**Results for crystals of four elements: Debye temperature and elastic constant C33**

The table lists the Debye temperature and elastic constant C33 of 6 crystals of four elements, calculated with PBE+D3(BJ) in VASP.

```
crystal           elastic Debye temperature (K)  C33 (GPa)
CaMgHN (I4_1md)                           672.6        103
BiPTe2S (R3m)                             215.1         49
AsPTe2Se (R3m)                            257.0         52
YBiS2O (P4/nmm)                           279.5         94
HgPb2TeS2 (P3m1)                          105.8         28
BeCdSeS (P3m1)                            280.9        165
```

The highest elastic constant C33 in the table belongs to BeCdSeS, at 165 GPa, and the lowest to HgPb2TeS2, at 28 GPa. In most pairs, the crystal with the higher elastic constant C33 also has the higher Debye temperature.

The tendency fails for BeCdSeS and CaMgHN. Although BeCdSeS has the higher elastic constant C33, 165 GPa against 103 GPa, its Debye temperature of 280.9 K is lower than the 672.6 K of CaMgHN. Averaged over the 3 crystals that contain tellurium, the elastic constant C33 is 43 GPa, against 121 GPa for the rest.

Such calculations leave open whether all of these crystals can be made. A few exist only on paper.